The values in the table are computed ones: the longitudinal speed of sound and Poisson's ratio of 10 crystals that contain oxygen, from SevenNet-l3i5 runs in SevenNet 0.13.0.

| crystal | structure | longitudinal speed of sound (km/s) | Poisson's ratio |
|---|---|---|---|
| ZrHfNb2O8 | C222 | 5.988 | 0.425 |
| ScInSiGeO7 | P1 | 6.883 | 0.328 |
| Na2HIO | Pnma | 2.634 | 0.318 |
| ZnSi2O5 | Cmcm | 7.928 | 0.310 |
| SbNO | I2_12_12_1 | 3.023 | 0.284 |
| ScAlO3 | cubic perovskite | 9.463 | 0.282 |
| Mg4Ta2O9 | P3 | 4.742 | 0.279 |
| Ba4CaO5 | I4/m | 4.682 | 0.271 |
| SrCaHf2O6 | Amm2 | 6.081 | 0.254 |
| HfSi2SnO8 | P2_1 | 3.416 | 0.073 |

Knowing the Poisson's ratio of a crystal in this table tells you little about its longitudinal speed of sound.